Below are PBE values of densities of states near the Fermi level for 20 crystals that contain tantalum, obtained with CP2K. Structures were relaxed beforehand with LDA. Mean atomic masses derive from the chemical formulas, not from the calculations.

```
crystal            DOS within 0.2 eV of the Fermi level (states/eV per atom)  mean atomic mass (u)
K2TaCl6 (Fm-3m)                                                        0.702                    52
Ti3TaSi4 (Pmmm)                                                        0.544                    55
TiTaSi4 (F222)                                                         0.247                    57
TaRuO4 (Cmmm)                                                          0.610                    58
K2TaBiS6 (P4/mmm)                                                      0.508                    66
TaNb2N3 (P-6m2)                                                        0.100                    68
TaMo2N3 (P-6m2)                                                        0.444                    69
TaRu2N3 (P-6m2)                                                        0.950                    71
TaNbN2 (Imm2)                                                          0.075                    75
Ta2Nb2SiC3 (R3m)                                                       0.521                    76
TaAl2 (Cmmm)                                                           0.432                    78
Ta3NbC4 (R-3m)                                                         0.333                    85
Ta2Nb4C3 (C2/m)                                                        0.346                    86
Ta2Nb4C3 (Cm)                                                          0.338                    86
ZrTa3Si4 (Pmm2)                                                        0.441                    93
TaSiGe (Fdd2)                                                          0.345                    94
TaSi (P6_3/mmc)                                                        0.797                   105
TaMo4 (Fmmm)                                                           0.507                   113
Ta2N (I4_1/amd)                                                        0.387                   125
Ta2Si (I4/mcm)                                                         0.530                   130
```

The density of states near the Fermi level ranges from 0.075 states/eV per atom for TaNbN2 to 0.950 states/eV per atom for TaRu2N3. No clear trend links the density of states near the Fermi level to the mean atomic mass for these crystals. Crystals that contain niobium (6 in total) average 0.286 states/eV per atom in density of states near the Fermi level, the others 0.532 states/eV per atom.